We start from a table of 6 crystals of space group R3m. The columns give the band gap, effective hole mass and mean nearest-neighbour distance, which were obtained from LDA calculations run in SIESTA 5.4.2.

| crystal | band gap (eV) | hole mass (mₑ) | mean nearest-neighbour distance (Å) |
|---|---|---|---|
| Zn2AsI | 0.31 | 0.12 | 2.4581 |
| ScGeBiTe4 | 0.48 | 0.17 | 2.9259 |
| Zn2Cd2TeSe3 | 0.49 | 0.18 | 2.5109 |
| ZnTe | 1.30 | 0.20 | 2.6233 |
| Mg4CdSe2S3 | 2.23 | 0.57 | 2.4729 |
| Sc4GaN5 | 2.44 | 2.16 | 2.0351 |

The band gap ranges from 0.31 eV for Zn2AsI up to 2.44 eV for Sc4GaN5. Every crystal keeps its place whether we order the table by effective hole mass or by band gap. Keep in mind that some of these crystals exist only on paper, and calculations of this kind cannot tell us whether all of them can be made.